Worked example: distance to the site's neighbours and change in volume per atom of niobium-doped crystals

Let us work through a set of 8 niobium-doped crystals. Their distance to the site's neighbours and change in volume per atom were calculated with VASP at the PBE level and are listed below.

| crystal | crystal structure | defect | mean distance to neighbours (Å) | change in volume (%) |
|---|---|---|---|---|
| Si4SnC5 | P3m1 | Nb-doped, cell of 40 atoms | 2.05 | -1.0 |
| HfSiC2 | R3m | Nb-doped, +2.25% biaxial strain in the (0001) plane, cell of 28 atoms | 2.07 | -0.4 |
| ZrHf3O8 | Pmm2 | Nb-doped, cell of 24 atoms | 2.01 | -0.2 |
| Ta3Sn | Pm-3n | Nb-doped, cell of 32 atoms | 3.09 | 0.0 |
| KLiTa2O6 | R3 | Nb-doped, cell of 40 atoms | 2.01 | 0.1 |
| TaWMo2 | Heusler | Nb-doped, cell of 32 atoms | 2.80 | 0.4 |
| WGeO5 | Pmma | Nb-doped, cell of 28 atoms | 2.06 | 0.6 |
| HfV2MoO8 | Cmmm | Nb-doped, cell of 24 atoms | 2.00 | 2.7 |

Reading down the distance to the site's neighbours column, Nb-doped Ta3Sn has the largest value at 3.09 Å, and Nb-doped HfV2MoO8 has the smallest at 2.00 Å. Comparing distance to the site's neighbours with change in volume per atom, we find no clear relation between the two in this table.